# A computational survey of density of states near the Fermi level and Fermi velocity in crystals that contain platinum

We report the density of states near the Fermi level and Fermi velocity of 6 crystals that contain platinum, calculated at the HISS level with the unnamed code. The crystal structures had previously been relaxed with r2SCAN. The column for mean atomic mass is taken from the formula and is not a result of the calculations.

```json
[
  {"crystal": "PtRu", "structure": "WC type", "DOS within 0.2 eV of the Fermi level (states/eV per atom)": 1.023, "mean Fermi velocity (×10⁵ m/s)": 4.4, "mean atomic mass (u)": 148.07},
  {"crystal": "InPt3", "structure": "Cu3Au type", "DOS within 0.2 eV of the Fermi level (states/eV per atom)": 0.574, "mean Fermi velocity (×10⁵ m/s)": 5.1, "mean atomic mass (u)": 175.01},
  {"crystal": "NiCu2Pt", "structure": "P4/mmm", "DOS within 0.2 eV of the Fermi level (states/eV per atom)": 0.429, "mean Fermi velocity (×10⁵ m/s)": 6.6, "mean atomic mass (u)": 95.22},
  {"crystal": "PtIrWMo", "structure": "Pmmm", "DOS within 0.2 eV of the Fermi level (states/eV per atom)": 0.357, "mean Fermi velocity (×10⁵ m/s)": 6.9, "mean atomic mass (u)": 166.77},
  {"crystal": "MgTaPt2", "structure": "P4/mmm", "DOS within 0.2 eV of the Fermi level (states/eV per atom)": 0.264, "mean Fermi velocity (×10⁵ m/s)": 8.5, "mean atomic mass (u)": 148.85},
  {"crystal": "MgNbPt2", "structure": "P4/mmm", "DOS within 0.2 eV of the Fermi level (states/eV per atom)": 0.248, "mean Fermi velocity (×10⁵ m/s)": 8.4, "mean atomic mass (u)": 126.84}
]
```

Values of the Fermi velocity range from 4.4 ×10⁵ m/s for PtRu to 8.5 ×10⁵ m/s for MgTaPt2. A higher Fermi velocity is, for the most part, accompanied by a lower density of states near the Fermi level. MgTaPt2 and MgNbPt2 run counter to this tendency. The Fermi velocity of MgTaPt2 (8.5 ×10⁵ m/s) exceeds that of MgNbPt2 (8.4 ×10⁵ m/s), whereas the density of states near the Fermi level of MgTaPt2 (0.264 states/eV per atom) is higher than that of MgNbPt2 (0.248 states/eV per atom).